## Calculated band gaps for crystals of space group P3

We consider 14 crystals of space group P3. Their band gaps were calculated with GPAW at the LDA level and are listed below. All structures were first relaxed with PBE, and the calculations were then performed on them. Unlike the other columns, the mean atomic mass is not calculated but taken from the formula.

| crystal | mean atomic mass (u) | band gap (eV) |
|---|---|---|
| Si2GeCO8 | 22.40 | 3.93 |
| AlInI6O18 | 45.81 | 3.06 |
| K4TaSbO6 | 46.26 | 2.84 |
| SiGe2SnO8 | 35.00 | 2.82 |
| SiGe2PbO8 | 42.38 | 1.60 |
| Si9SnC2 | 32.96 | 0.59 |
| Si3C | 24.07 | 0.31 |
| Si3Sn | 50.74 | 0.24 |
| Ge7Pb5 | 128.70 | 0.00 |
| Ta3NbCr2C6 | 67.65 | 0.00 |
| Ta3VCr2C6 | 64.15 | 0.00 |
| Ta3Cr2WC6 | 75.23 | 0.00 |
| TiTa3Cr2C6 | 63.90 | 0.00 |
| Ge7Sn5 | 91.83 | 0.00 |

- On the whole, the crystals with the larger band gap are those with the lower mean atomic mass.
- An exception is AlInI6O18. Its band gap of 3.06 eV exceeds the 0.31 eV of Si3C, but its mean atomic mass, 45.81 u, is higher than that of Si3C, 24.07 u.
- Separating the 5 crystals that contain oxygen from the others gives mean band gaps of 2.85 eV and 0.13 eV, respectively.

It is usual for LDA to give band gaps that are smaller than those measured.